Below: net spin moment per atom and degree of spin polarisation near the Fermi level for 10 crystals that contain copper, as calculated with r2SCAN in GPAW. The calculations started from structures already relaxed with PBE.

| crystal | structure | net moment per atom (μB) | degree of spin polarisation (%) |
|---|---|---|---|
| NiCuPt2 | P-6m2 | 0.277 | 55.4 |
| NaNiCuS2 | P3m1 | 0.349 | 54.1 |
| AlCoCuIr | F-43m | 0.370 | 52.9 |
| Al2CoCu | P4/mmm | 0.163 | 0.7 |
| NaCoCuS2 | P3m1 | 0.592 | 66.9 |
| NiCuIr2 | P-6m2 | 0.556 | 41.3 |
| RbScCuN2 | P-4m2 | 0.191 | 34.7 |
| FeCu2SnS4 | I-42m | 0.498 | 59.3 |
| CoCu2SnS4 | I-42m | 0.370 | 15.2 |
| TiCu | C2/m | 0.151 | 2.4 |

In most cases, a crystal with a larger net spin moment per atom also showed a higher degree of spin polarisation near the Fermi level. NiCuIr2 and NiCuPt2 were one exception. Although NiCuIr2 had the larger net spin moment per atom (0.556 μB, against 0.277 μB for NiCuPt2), its degree of spin polarisation near the Fermi level of 41.3 % was lower than the 55.4 % of NiCuPt2. The highest degree of spin polarisation near the Fermi level in the table was found for NaCoCuS2, at 66.9 %. The lowest degree of spin polarisation near the Fermi level was that of Al2CoCu, at 0.7 %.